Below, surface energy and mean nearest-neighbour distance for 9 films that contain niobium. All of it was calculated in UPET at the PET-OMat-S level.

```
crystal          crystal structure    film  surface energy (J/m²)  mean nearest-neighbour distance (Å)
TaNb2N3(010)                  Amm2   7.4 Å                   2.71                                 2.15
NbMo(010)                     Cmmm   4.6 Å                   2.37                                 2.66
NbN(10-10)               NiAs type   7.7 Å                   1.74                                 2.17
NbSn2(010)                    Fddd   4.9 Å                   0.99                                 2.79
TaNb2C3(10-10)               P-3m1  10.9 Å                   2.90                                 2.14
NbWMo(010)                    Fmm2   4.5 Å                   2.63                                 2.60
Nb2Al3Cu(10-10)           P6_3/mmc   8.8 Å                   1.90                                 2.60
Ta2NbAl9(100)                 C2/m  20.4 Å                   1.62                                 2.71
NbRh(110)                   P4/mmm   4.0 Å                   2.31                                 2.67
```

On the whole, the crystals with a higher surface energy are the ones with a smaller mean nearest-neighbour distance. Compare NbMo(010) and NbN(10-10). The surface energy of NbMo(010) is higher (2.37 J/m² against 1.74 J/m²), but its mean nearest-neighbour distance is larger (2.66 Å against 2.17 Å). Looking at mean nearest-neighbour distance, the range runs from 2.14 Å for TaNb2C3(10-10) up to 2.79 Å for NbSn2(010).